Minimum direct gaps of crystals that contain germanium

We report the minimum direct gaps of 9 crystals that contain germanium. The values were obtained from PBE+D2 calculations in Quantum ESPRESSO. The crystal structures had been relaxed beforehand with a different method, rev-vdW-DF2. The mean atomic mass in the table is not a result of the calculations. It follows directly from the chemical formula.

| crystal | mean atomic mass (u) | minimum direct gap (eV) |
|---|---|---|
| GeSb2Te4 (R-3m) | 118.1 | 0.24 |
| Ge2Sn2Te3Se (Pm) | 105.6 | 0.38 |
| ScGe2SbTe5 (P3m1) | 105.6 | 0.39 |
| GeSnTeSe (Pm) | 99.5 | 0.57 |
| Ge4TeSe2S (Pm) | 76.0 | 0.67 |
| Ge4Se3S (Pmm2) | 69.9 | 0.68 |
| GeSnPCl (Pmn2_1) | 64.4 | 1.21 |
| ScGe2SbS5 (P3m1) | 52.5 | 0.84 |
| ZnGeO2 (C2/m) | 42.5 | 1.44 |

The mean atomic mass mostly decreases as the minimum direct gap increases, so a larger minimum direct gap usually means a lower mean atomic mass. The tendency does not hold for GeSnPCl and ScGe2SbS5. Although GeSnPCl has a larger minimum direct gap, 1.21 eV compared with 0.84 eV, its mean atomic mass of 64.4 u is higher than the 52.5 u of ScGe2SbS5. Of all crystals listed, ZnGeO2 has the largest minimum direct gap (1.44 eV), while GeSb2Te4 has the smallest minimum direct gap (0.24 eV).